Here are 12 point defects in crystals that contain bismuth with their gap between filled and empty levels and maximum atomic spin moment, calculated with PBE using SIESTA 5.4.2.

```
crystal,crystal structure,defect,gap between filled and empty levels (eV),max. spin moment of an atom (μB)
Mg2VBiO6,Pnma,"V vacancy, cell of 39 atoms",0.52,0.50
SiBi12O20,I23,"N-doped, cell of 33 atoms",0.42,0.74
AlBi3O6,R3,"Sn-doped, cell of 30 atoms",0.31,0.42
KBiS2,R-3m,"Bi vacancy, cell of 27 atoms",0.00,0.23
In3BiO6,R3,"Pb-doped, cell of 30 atoms",0.06,0.19
InBi2SbTe6,–,"Sb-on-Te antisite (next to 1 Bi and 2 In), sheet, cell of 20 atoms",0.04,0.37
NbBiO4,Pnna,"N-doped, cell of 48 atoms",0.71,0.79
BiSbSe3,–,"25% Mn, sheet",0.00,3.90
Li2NbBiO6,R-3,16.7% P,0.53,0.69
Sc2FeBiO6,R3,"Bi interstitial, cell of 41 atoms",0.07,3.82
BiBr3,–,"12.5% Ti, sheet",0.00,0.94
K2BiSbO6,R3,"Sn-doped, cell of 40 atoms",0.00,0.12
```

The largest maximum atomic spin moment belongs to BiSbSe3 with 25% Mn (3.90 μB), while Sn-doped K2BiSbO6 has the smallest (0.12 μB). The gap between filled and empty levels and the maximum atomic spin moment don't seem to be related in any clear way here.